**Calculated minimum direct gaps for crystals of three elements**

The table covers 12 crystals of three elements. Its columns give the minimum direct gaps, computed with PBEsol+U in SIESTA 5.4.2. The structures were relaxed beforehand with PBEsol. One column is different: the mean atomic mass is taken from the formula, not from the calculations.

| crystal | structure | minimum direct gap (eV) | mean atomic mass (u) |
|---|---|---|---|
| Sc3PO7 | R3m | 4.821 | 25.3 |
| TiSi3O8 | C2 | 4.760 | 21.7 |
| Li4ZrO4 | Cmcm | 4.638 | 20.3 |
| Li4GeO4 | Cmcm | 4.210 | 18.3 |
| Si3GeO8 | P2 | 4.124 | 23.7 |
| Zr3GeO8 | P-43m | 4.027 | 39.5 |
| HfTiO4 | Cm | 3.602 | 48.4 |
| Hf3TiO8 | Amm2 | 3.333 | 59.3 |
| HfTiO4 | P2_1 | 3.101 | 48.4 |
| VTlO3 | Pbcm | 3.000 | 60.7 |
| CaCrO4 | I4_1/amd | 2.401 | 26.0 |
| GeSn3O8 | P2 | 1.056 | 46.4 |

Compare the mean atomic mass with the minimum direct gap. In most cases the crystal whose mean atomic mass is higher has the smaller minimum direct gap. HfTiO4 (Cm) is an exception. Its mean atomic mass is higher than that of CaCrO4 (48.4 u against 26.0 u). Yet its minimum direct gap is larger: 3.602 eV against 2.401 eV.

Sc3PO7 and Li4GeO4 also break the pattern. Sc3PO7 has the higher mean atomic mass, at 25.3 u against 18.3 u. Yet its minimum direct gap is larger: 4.821 eV against 4.210 eV. The largest minimum direct gap belongs to Sc3PO7, with 4.821 eV. The smallest minimum direct gap belongs to GeSn3O8, with 1.056 eV.